## Effective hole mass, formation energy and minimum optical phonon frequency across crystals of three elements

Listed are 8 crystals of three elements with their effective hole mass, formation energy and minimum optical phonon frequency, as calculated with r2SCAN in the unnamed code. Unlike the other columns, the mean atomic mass comes from the formula alone.

```
crystal,structure,mean atomic mass (u),hole mass (mₑ),formation energy (eV/atom),min. optical phonon at Γ (cm⁻¹)
LuTaO4,P-4m2,70,1.497,-3.3311,-166.2
Hf3Si3N8,P-6,52,3.112,-1.3217,-50.3
AgBiO2,R-3m,87,1.497,-0.6537,13.2
Pb6TeSe5,P3m1,147,0.324,-0.5348,19.4
AlIn4As5,R3m,86,0.081,-0.4200,33.8
MgHgS2,I-42d,72,0.571,-0.9419,34.6
KInS2,I4/mcm,55,1.029,-1.1594,76.3
B4P3N,R3m,19,0.308,-0.3213,179.1
```

Of the crystals listed, Hf3Si3N8 has the largest effective hole mass (3.112 mₑ) and AlIn4As5 the smallest effective hole mass (0.081 mₑ). Crystals with a larger effective hole mass mostly have a lower formation energy. One exception is AgBiO2 compared with KInS2: its effective hole mass is larger (1.497 mₑ against 1.029 mₑ), but its formation energy is higher (-0.6537 eV/atom against -1.1594 eV/atom). In the phonon table, a negative frequency stands for an imaginary one. Any structure that has such a frequency is not stable in this form.